Crystals with the rock-salt structure: density and lattice parameter a

This table shows the density and lattice parameter a of 9 crystals with the rock-salt structure. None of the values is measured: all were calculated in VASP with TPSS.

\begin{tabular}{lrr}
\hline
crystal & density (g/cm³) & a (Å) \\
\hline
HfC & 12.66 & 4.6405 \\
CeN & 8.02 & 5.0340 \\
YBi & 7.89 & 6.3073 \\
ErP & 7.49 & 5.6030 \\
InAs & 6.76 & 5.7132 \\
SnTe & 6.27 & 6.3889 \\
SnSe & 5.97 & 6.0354 \\
SnS & 5.10 & 5.8175 \\
BaTe & 5.00 & 7.0587 \\
\hline
\end{tabular}

Crystals with a larger lattice parameter a tend to have a lower density. We should not read too much into this tendency. For YBi the lattice parameter a is 6.3073 Å and for InAs it is 5.7132 Å, so YBi has the larger lattice parameter a. Its density, however, is higher, at 7.89 g/cm³ against 6.76 g/cm³. The 3 crystals that contain tin have a mean density of 5.78 g/cm³, while the others average 7.97 g/cm³.